**Results for crystals of two elements: band gaps**

The table lists the band gaps of 11 crystals of two elements, calculated with M06-SX in VASP. Structures come from an earlier relaxation with r2SCAN+D3(BJ). Only the mean atomic mass is not a calculated value. It is derived from the formula.

```
crystal  structure  band gap (eV)  mean atomic mass (u)
CS2         rutile           4.19                 25.38
TiS2     CdI2 type           0.82                 37.33
MoS2      P6_3/mmc           1.62                 53.36
Se2C        rutile           3.32                 56.65
HfS2     CdI2 type           2.11                 80.87
TaS2          R-3m           0.00                 81.69
TaS2      P6_3/mmc           0.00                 81.69
Te2C        rutile           1.80                 89.07
PI5         P4/nmm           0.00                110.91
PtSe2    CdI2 type           0.00                117.67
In2Te3        R-3m           0.00                122.49
```

The mean atomic mass and the band gap tend to move in opposite directions: where the mean atomic mass is higher, the band gap is usually smaller. Compare HfS2 and TiS2: the mean atomic mass of HfS2 is higher (80.87 u against 37.33 u), while its band gap of 2.11 eV is larger than the 0.82 eV of TiS2.